The table below contains 17 point defects in crystals that contain tungsten, together with their defect formation energy and density of states near the Fermi level as calculated in VASP with PBEsol.

```
crystal     crystal structure                                                     defect  defect formation energy (eV)  DOS within 0.4 eV of the Fermi level (states/eV per atom)
Nb3WC4                  Pm-3m                         Nb-on-W antisite, cell of 32 atoms                        −1.735                                                       0.38
TiNbAl12W2             I4/mmm                         Nb-on-W antisite, cell of 32 atoms                        −1.219                                                       0.27
W2As3                    C2/m                  W vacancy (6-fold site), cell of 29 atoms                         1.471                                                       0.41
W2Mo                CdI2 type                         Mo-on-W antisite, cell of 27 atoms                        −0.012                                                       0.53
WMoN2                    Pmm2                 Mo vacancy (site 1 of 2), cell of 31 atoms                        −0.525                                                       0.45
TaWC                     P3m1                               Ta vacancy, cell of 26 atoms                         4.523                                                       0.43
W2Si3Ge                  P2/m                        Si-on-Ge antisite, cell of 24 atoms                        −0.687                                                       0.16
CsW3O9                 P6/mmm                                W vacancy, cell of 25 atoms                        15.911                                                       0.63
ZrWN2                   P-6m2                          Zr interstitial, cell of 33 atoms                         4.702                                                       0.40
TaWMoP3                  Amm2                         W-on-Ta antisite, cell of 30 atoms                         1.019                                                       0.41
AlW2N                P6_3/mmc                                W vacancy, cell of 31 atoms                         0.173                                                       0.56
TaWMo2C4                 P3m1                 Mo vacancy (site 2 of 2), cell of 31 atoms                         6.116                                                       0.34
TaWN2                   P-6m2                           N interstitial, cell of 37 atoms                         3.461                                                       0.35
WP2                    Cmc2_1                  P vacancy (5-fold site), cell of 35 atoms                         2.744                                                       0.33
WMo3                   P4/mmm  W-on-Mo antisite (next to 4 Mo and 4 W), cell of 32 atoms                         0.036                                                       0.63
W3Mo                     P2/m                  W vacancy (site 2 of 2), cell of 31 atoms                         3.313                                                       0.53
WN                   wurtzite                                W vacancy, cell of 35 atoms                         2.307                                                       0.58
```

Knowing the defect formation energy of a crystal in this table gives no clear indication of its density of states near the Fermi level. The energies listed are those of neutral defects, with the pure elements as the reservoir for exchanged atoms.